Numerical experiment: surface energy and mean nearest-neighbour distance of films that contain gold

PET-MAD-S 1.6 calculations in UPET supplied the surface energy and mean nearest-neighbour distance of the 10 films that contain gold in the following table.

```
crystal,crystal structure,film,surface energy (J/m²),mean nearest-neighbour distance (Å)
InAuSn(11-20),R-3m,4.7 Å,0.61,2.808
CuAuSnBi(11-20),P3m1,8.7 Å,0.69,2.676
InAu3(100),Pmmn,4.7 Å,0.70,2.930
CuAgAu2Sn2(100),Immm,6.1 Å,0.80,2.689
AuPd2Sn2(11-20),P3m1,4.4 Å,0.84,2.718
Cu2AgAuSn2(100),I4mm,8.2 Å,0.87,2.635
InCu2Au2Sn(100),I4mm,6.0 Å,0.90,2.654
AlGaAu(11-20),R-3m,4.3 Å,1.06,2.596
AgAu(11-20),R-3m,5.7 Å,1.06,2.778
Al2CuAu(001),P2_1/m,12.6 Å,1.45,2.485
```

No crystal in the table exceeds InAu3(100) in mean nearest-neighbour distance (2.930 Å), and none falls below Al2CuAu(001) (2.485 Å). On the whole, the mean nearest-neighbour distance is smaller where the surface energy is higher. A departure from this is found for AgAu(11-20) and CuAuSnBi(11-20). Although the surface energy of AgAu(11-20) is higher (1.06 J/m² versus 0.69 J/m²), its mean nearest-neighbour distance is larger (2.778 Å versus 2.676 Å).